# Calculated transverse speed of sound, shear modulus and volume per atom for crystals that contain niobium

The table holds calculated transverse speed of sound, shear modulus and volume per atom for 13 crystals that contain niobium. All runs used PBEsol in the unnamed plane-wave code.

```
crystal       structure  transverse speed of sound (km/s)  shear modulus (GPa)  volume per atom (Å³)
Nb2O5              Pbam                              2.31                 19.5                17.331
Nb2Ag2N3F3           C2                              1.77                 20.5                12.741
NbInO4            I-4m2                              2.64                 37.8                13.902
Nb3Se4           P6_3/m                              2.75                 50.3                21.175
TaNbAg2O6           R-3                              2.90                 68.3                11.939
Nb5Mo3           P4/mmm                              2.83                 75.3                16.585
TaNbSi2            Immm                              3.12                 86.5                15.399
CsRbK2Nb4O12     I4/mmm                              4.66                118.8                13.039
NbCrN2            Fd-3m                              3.97                119.4                 9.489
NbWO4              Cmmm                              3.87                125.2                11.302
NbAl2W5           P-4m2                              3.14                141.4                15.438
NbV2Si6            C222                              5.43                150.2                13.152
Hf3NbN4            Pmmm                              3.62                166.7                11.191
```

- NbV2Si6 has the highest transverse speed of sound here (5.43 km/s), while Nb2Ag2N3F3 has the lowest (1.77 km/s).
- Crystals with a higher transverse speed of sound mostly have a higher shear modulus as well, though not in every case.
- I note an exception in CsRbK2Nb4O12 and NbAl2W5. The transverse speed of sound is 4.66 km/s for CsRbK2Nb4O12 and 3.14 km/s for NbAl2W5, and the shear modulus is 118.8 GPa and 141.4 GPa, so the shear modulus of CsRbK2Nb4O12 is lower.